Each row of the table belongs to one of 8 films that contain iodine and gives surface energy and band gap, calculated with LDA in GPAW.

```
crystal         crystal structure    film  surface energy (J/m²)  band gap (eV)
CsICl2(11-20)                R-3m   6.0 Å                    0.1            2.2
InAgAsI(11-20)                R3m   4.3 Å                    0.4            1.7
Sn2AsI(11-20)                R-3m   8.5 Å                    0.4            0.0
ZnCdSb3I(010)                  Cc  10.0 Å                    0.7            0.3
Hg2AsI(11-20)                 R3m   4.4 Å                    0.2            2.0
K2ICl(11-20)                 R-3m   9.1 Å                    0.3            3.6
Cs2ICl(11-20)                R-3m  10.0 Å                    0.2            3.6
BiSeI(010)                   Pnma   6.3 Å                    0.5            1.1
```

The band gap and the surface energy tend to move in opposite directions: a crystal whose band gap is larger usually has a lower surface energy. Against the trend, the surface energy of K2ICl(11-20) (0.3 J/m²) is higher than that of CsICl2(11-20) (0.1 J/m²), even though the band gap of K2ICl(11-20) is larger, 3.6 eV against 2.2 eV. For the 3 crystals that contain chlorine, the mean band gap comes to 3.1 eV. The other crystals give a mean of 1.0 eV.